# Crystals that contain cadmium: elastic constant C12, mean nearest-neighbour distance, Poisson's ratio and band gap

The table lists elastic constant C12, mean nearest-neighbour distance, Poisson's ratio and band gap for 9 crystals that contain cadmium. We compute every value with LDA, running SIESTA.

| crystal | C12 (GPa) | mean nearest-neighbour distance (Å) | Poisson's ratio | band gap (eV) |
|---|---|---|---|---|
| CdCoO2 (P-4m2) | 151.4 | 1.98 | 0.46 | 0.000 |
| ZnCd3Se4 (P-43m) | 56.6 | 2.51 | 0.37 | 0.708 |
| Li2CdSi (Heusler) | 55.3 | 2.67 | 0.31 | 0.000 |
| CdAg2GeTe4 (I-42m) | 46.6 | 2.68 | 0.39 | 0.000 |
| CdHg3Te4 (P-43m) | 45.5 | 2.80 | 0.37 | 0.000 |
| AlCd2AgTe4 (I-42m) | 44.8 | 2.68 | 0.36 | 0.952 |
| Li2CdPb (Heusler) | 38.4 | 2.87 | 0.27 | 0.000 |
| Mg3CdTe4 (P-43m) | 35.9 | 2.77 | 0.36 | 1.942 |
| Zn3CdCl8 (R-3m) | 29.5 | 2.46 | 0.30 | 4.041 |

When the elastic constant C12 goes up, the Poisson's ratio mostly goes up with it. Take Li2CdSi and CdHg3Te4. The elastic constant C12 of Li2CdSi is higher, 55.3 GPa against 45.5 GPa, but its Poisson's ratio, 0.31, is lower than that of CdHg3Te4, 0.37. Of all these crystals, Zn3CdCl8 shows the lowest elastic constant C12 at 29.5 GPa, while CdCoO2 reaches 151.4 GPa, the highest elastic constant C12 here.